## Calculated change in volume per atom and distance to the site's neighbours for point defects in crystals that contain oxygen

I calculated the change in volume per atom and distance to the site's neighbours for 15 point defects in crystals that contain oxygen with CHGNet 0.3.0, using the chgnet package, and put the results in the table below.

| crystal | crystal structure | defect | change in volume (%) | mean distance to neighbours (Å) |
|---|---|---|---|---|
| La2O3 | P-3m1 | 5.56% P | 4.694 | 2.80 |
| HfO2 | P2_1/c | 25% Cd | 4.632 | 2.34 |
| Mg7ZnO8 | Cmmm | 14.3% Au | 6.087 | 2.31 |
| NaTi2O3 | P-3m1 | 16.7% F | 2.100 | 2.27 |
| LiNbO3 | R3c | 25% Mn | 1.927 | 2.22 |
| YCuO2 | R-3m | 25% Cd | 1.018 | 2.15 |
| Li5TaO5 | C2/m | 20% F | 3.216 | 2.14 |
| ZrO2 | P4_2/nmc | 6.25% Ag | 1.507 | 2.11 |
| Zn3Cd2O5 | I-4m2 | 6.67% In | 0.966 | 2.10 |
| ScTaO4 | P2/c | 12.5% Hf | 0.727 | 2.10 |
| LaYAl2O6 | R32 | Hf-doped, cell of 40 atoms | -0.144 | 2.08 |
| CaTa4O11 | P6_322 | V-doped, cell of 32 atoms | -1.085 | 1.95 |
| BaCuO2 | Cmcm | 6.25% N | 0.496 | 1.88 |
| LaVO4 | P2_1/c | W-doped, cell of 24 atoms | 1.503 | 1.86 |
| GeO2 | P3_121 | 5.56% N | -0.426 | 1.84 |

Broadly, the crystals with a larger change in volume per atom are the ones with a larger distance to the site's neighbours, though there are exceptions. One exception is W-doped LaVO4 compared with ScTaO4 with 12.5% Hf: the change in volume per atom of W-doped LaVO4 is larger (1.503 % against 0.727 %), but its distance to the site's neighbours is smaller, at 1.86 Å against 2.10 Å. The same thing happens with Li5TaO5 with 20% F and LiNbO3 with 25% Mn. The change in volume per atom of Li5TaO5 with 20% F is larger than that of LiNbO3 with 25% Mn (3.216 % vs. 1.927 %), yet its distance to the site's neighbours is smaller (2.14 Å vs. 2.22 Å). La2O3 with 5.56% P has the largest distance to the site's neighbours in the table (2.80 Å), and GeO2 with 5.56% N has the smallest distance to the site's neighbours (1.84 Å).